### Point defects in crystals that contain sulfur: maximum gap near the Fermi level and substitution energy

I ran r2SCAN calculations in VASP 6.6.1 on 14 point defects in crystals that contain sulfur to get their maximum gap near the Fermi level and substitution energy. The table gives the results.

```json
[
  {"crystal": "CdAg2SnSe2S2", "crystal structure": "Fmm2", "defect": "Br-doped, cell of 32 atoms", "max. gap near the Fermi level (eV)": 0.26, "substitution energy (eV)": 0.30},
  {"crystal": "Mg2Pb4Se3S3", "crystal structure": "Cm", "defect": "Sb-doped, cell of 24 atoms", "max. gap near the Fermi level (eV)": 0.55, "substitution energy (eV)": 2.30},
  {"crystal": "Cd2HgTe2S", "crystal structure": "P3m1", "defect": "Br-doped, cell of 24 atoms", "max. gap near the Fermi level (eV)": 0.38, "substitution energy (eV)": 0.00},
  {"crystal": "Cu2ZnSnS4", "crystal structure": "I-4", "defect": "C-doped, cell of 32 atoms", "max. gap near the Fermi level (eV)": 0.37, "substitution energy (eV)": 4.26},
  {"crystal": "CdS", "crystal structure": "rock salt", "defect": "Er-doped, cell of 32 atoms", "max. gap near the Fermi level (eV)": 0.71, "substitution energy (eV)": -3.41},
  {"crystal": "InAg2BiS4", "crystal structure": "Pmn2_1", "defect": "Si-doped, cell of 32 atoms", "max. gap near the Fermi level (eV)": 1.08, "substitution energy (eV)": 0.36},
  {"crystal": "Ga2Ag2TeS3", "crystal structure": "C2", "defect": "Br-doped, cell of 32 atoms", "max. gap near the Fermi level (eV)": 1.09, "substitution energy (eV)": 1.36},
  {"crystal": "Zn2CdS3", "crystal structure": "P3m1", "defect": "Al-doped, cell of 24 atoms", "max. gap near the Fermi level (eV)": 2.24, "substitution energy (eV)": 0.33},
  {"crystal": "CdCu2GeS4", "crystal structure": "Pmn2_1", "defect": "As-doped, cell of 32 atoms", "max. gap near the Fermi level (eV)": 0.69, "substitution energy (eV)": 1.55},
  {"crystal": "Cu3AsS4", "crystal structure": "Pmn2_1", "defect": "I-doped, cell of 32 atoms", "max. gap near the Fermi level (eV)": 1.05, "substitution energy (eV)": 1.20},
  {"crystal": "Ag2HgSiSe2S2", "crystal structure": "C2", "defect": "As-doped, cell of 32 atoms", "max. gap near the Fermi level (eV)": 0.36, "substitution energy (eV)": 1.24},
  {"crystal": "AlCu2BS4", "crystal structure": "I-4", "defect": "Sn-doped, cell of 32 atoms", "max. gap near the Fermi level (eV)": 0.85, "substitution energy (eV)": 3.48},
  {"crystal": "Cd5Te2SeS2", "crystal structure": "R3m", "defect": "I-doped, cell of 30 atoms", "max. gap near the Fermi level (eV)": 0.56, "substitution energy (eV)": 0.97},
  {"crystal": "Rb4Ni3Pd3S8", "crystal structure": "C2", "defect": "Ga-doped, cell of 36 atoms", "max. gap near the Fermi level (eV)": 0.40, "substitution energy (eV)": 0.85}
]
```

- The maximum gap near the Fermi level ranges from 0.26 eV for Br-doped CdAg2SnSe2S2 to 2.24 eV for Al-doped Zn2CdS3.
- As far as I can tell, the substitution energy and the maximum gap near the Fermi level vary independently in this table.
- The 4 crystals that contain selenium have a mean maximum gap near the Fermi level of 0.43 eV, the others one of 0.89 eV.

These are neutral defects. Any atoms added or removed are exchanged with the pure elements.